# Minimum direct gap and effective electron mass in a set of crystals of three elements

Below are the minimum direct gap and effective electron mass of 9 crystals of three elements. We calculated them with LDA, using FLEUR MaX-R8.1. The structures were relaxed beforehand with rev-vdW-DF2. One column is different: the mean atomic mass is taken from the formula, not from the calculations.

| crystal | structure | minimum direct gap (eV) | mean atomic mass (u) | electron mass (mₑ) |
|---|---|---|---|---|
| InPO3 | R3m | 1.0 | 38.8 | 0.167 |
| GePbO2 | P4mm | 1.8 | 78.0 | 0.288 |
| SnPbBr4 | C2/m | 2.0 | 107.6 | 0.405 |
| CdPb2I6 | P3m1 | 1.9 | 143.1 | 0.597 |
| CdSn3O4 | P4mm | 1.2 | 66.6 | 0.954 |
| BaSnO2 | P4mm | 1.2 | 72.0 | 0.308 |
| MgGeO2 | P4mm | 2.1 | 32.2 | 0.782 |
| ZrSnCl6 | P-31m | 2.4 | 52.8 | 2.137 |
| ZrGeCl6 | P-31m | 2.4 | 47.1 | 2.189 |

Crystals with a larger minimum direct gap tend to have a larger effective electron mass as well. The rule is not strict. SnPbBr4 and CdSn3O4 break the pattern. With 2.0 eV against 1.2 eV, SnPbBr4 has the larger minimum direct gap. Its effective electron mass of 0.405 mₑ is smaller than the 0.954 mₑ of CdSn3O4. Take the averages. The 5 crystals that contain oxygen come to 1.5 eV in minimum direct gap, and the rest to 2.2 eV.